Collected here are 7 sheets that contain sulfur together with their band gap and interlayer binding energy, as calculated in the unnamed plane-wave code with PBE+D3(BJ).

<table>
<tr><th>crystal</th><th>form</th><th>band gap (eV)</th><th>binding energy of the two layers (J/m²)</th></tr>
<tr><td>GaInTeS</td><td>turned 180°, S over a hollow</td><td>1.0</td><td>0.303</td></tr>
<tr><td>MnS2</td><td>turned 180°, S over Mn</td><td>0.0</td><td>0.352</td></tr>
<tr><td>WSeS</td><td>parallel, S over a hollow</td><td>1.0</td><td>0.536</td></tr>
<tr><td>WS2</td><td>turned 180°, S over W</td><td>1.4</td><td>0.530</td></tr>
<tr><td>SnS2</td><td>turned 180°, S over S</td><td>1.5</td><td>0.183</td></tr>
<tr><td>GeSeS</td><td>parallel, Se over Se</td><td>0.0</td><td>0.351</td></tr>
<tr><td>TaS2</td><td>parallel, S over a hollow</td><td>0.0</td><td>0.524</td></tr>
</table>

Knowing the band gap of one of these crystals tells us little about its interlayer binding energy. Of the crystals in the table, WSeS has the highest interlayer binding energy, at 0.536 J/m², while SnS2 has the lowest, at 0.183 J/m².